For 8 crystals that contain aluminium, we calculated the shear modulus, longitudinal speed of sound and transverse speed of sound with MACE-MPA-0, using MACE 0.3.16. The results are collected in the table. You do not need a calculation for the mean atomic mass: it is determined by the formula alone.

```
crystal	shear modulus (GPa)	mean atomic mass (u)	longitudinal speed of sound (km/s)	transverse speed of sound (km/s)
Sr2MnAlO5F (Pmmm)	96	35.62	7.12	4.33
TiAl2Ag (P4/mmm)	70	52.43	6.23	3.58
Al3SbAs2 (I-4m2)	30	58.76	5.25	2.76
Cr4AlAuS8 (F-43m)	33	49.17	5.47	2.72
TiAlNiAg (P4mm)	49	60.35	5.29	2.71
Al5As2P2N (R3m)	22	36.07	6.26	2.68
Al3InSb3As (R3m)	24	79.50	4.31	2.30
AlGaBi2 (Cm)	17	128.67	3.23	1.63
```

If you compare the shear modulus and the transverse speed of sound column, you will see that a higher shear modulus mostly goes with a higher transverse speed of sound. TiAlNiAg and Al3SbAs2 go against this tendency. The shear modulus is 49 GPa for TiAlNiAg and 30 GPa for Al3SbAs2, so it is higher for TiAlNiAg, but the transverse speed of sound of TiAlNiAg is lower: 2.71 km/s compared with 2.76 km/s. Of all crystals in the table, Sr2MnAlO5F has the highest shear modulus (96 GPa), and AlGaBi2 has the lowest shear modulus (17 GPa).